Surface energy and mean nearest-neighbour distance of films that contain tungsten

For 13 films that contain tungsten, the surface energy and mean nearest-neighbour distance were calculated with EAM using LAMMPS 22 Jul 2025. The values are given below.

```
crystal	crystal structure	film	surface energy (J/m²)	mean nearest-neighbour distance (Å)
AgW3(010)	Immm	8.8 Å	1.80	2.746
TiTaW2(010)	Cmm2	6.9 Å	2.08	2.760
WMo3(100)	C2/m	8.9 Å	2.30	2.704
TiW4(010)	Fmmm	9.0 Å	2.30	2.737
Ta8W(100)	I4/mmm	14.7 Å	2.38	2.810
WMo(010)	Pmm2	11.1 Å	2.39	2.714
W4Mo3(110)	I4/mmm	8.9 Å	2.41	2.709
TaW2(001)	Fmmm	13.6 Å	2.52	2.759
TaW(110)	Cmme	7.9 Å	2.63	2.699
TiTa2W3(100)	P2/m	11.2 Å	2.81	2.708
ReW4(100)	C2/m	12.9 Å	2.92	2.671
W3Mo2(100)	C2/m	12.8 Å	3.01	2.695
W4Mo(0001)	R-3m	4.5 Å	3.36	2.626
```

A higher surface energy mostly goes together with a smaller mean nearest-neighbour distance in this table. An exception is found for TaW2(001) and WMo3(100): TaW2(001) has the higher surface energy of the two (2.52 J/m² against 2.30 J/m²), yet its mean nearest-neighbour distance is larger (2.759 Å against 2.704 Å). The same is seen when Ta8W(100) is compared with AgW3(010). Although the surface energy of Ta8W(100) is higher (2.38 J/m² vs. 1.80 J/m²), the mean nearest-neighbour distance of Ta8W(100) is larger, at 2.810 Å compared with 2.746 Å for AgW3(010). The largest mean nearest-neighbour distance in the table is found for Ta8W(100) (2.810 Å), and the smallest mean nearest-neighbour distance for W4Mo(0001) (2.626 Å).